The gap between filled and empty levels and defect formation energy of 11 point defects in crystals that contain oxygen are given in the table. All of them were obtained from calculations with PBEsol in Quantum ESPRESSO.

```
crystal,crystal structure,defect,gap between filled and empty levels (eV),defect formation energy (eV)
ZrSiO4,I4_1/amd,"Si-on-Zr antisite, cell of 36 atoms",3.237,6.55
LaNbO4,I4_1/a,"O vacancy, cell of 23 atoms",1.098,6.06
Ga2Si2O7,C2/m,"Si-on-Ga antisite, cell of 33 atoms",0.000,0.12
ScInO3,R3m,"O vacancy (site 1 of 3), cell of 34 atoms",0.767,6.30
HfTi3O8,Pm,"O vacancy (site 6 of 8), cell of 23 atoms",0.157,6.31
La2O3,P-3m1,"La vacancy, cell of 29 atoms",0.000,12.66
Sc2GaInO6,R3,"Cu interstitial, cell of 41 atoms",0.000,4.41
MgZnSi2O6,R3,"O vacancy (next to 1 Mg and 2 Si), cell of 39 atoms",2.907,6.44
ZrTi2Pb3O9,Cm,"Pb-on-Ti antisite (5-fold site), cell of 30 atoms",2.088,7.61
SiGeO4,Pc,"O vacancy (site 4 of 4), cell of 23 atoms",4.504,3.99
GaIn3O6,R3,"In vacancy (site 2 of 3), cell of 39 atoms",0.034,8.68
```

The La vacancy in La2O3 has the highest defect formation energy in the table, at 12.66 eV. The lowest defect formation energy belongs to the Si-on-Ga antisite in Ga2Si2O7, at 0.12 eV. There is no clear pattern linking the defect formation energy to the gap between filled and empty levels in these data. The 4 crystals that contain silicon have a mean defect formation energy of 4.28 eV, the others one of 7.43 eV.

These are neutral defects, with energies given for exchange of atoms with the pure elements.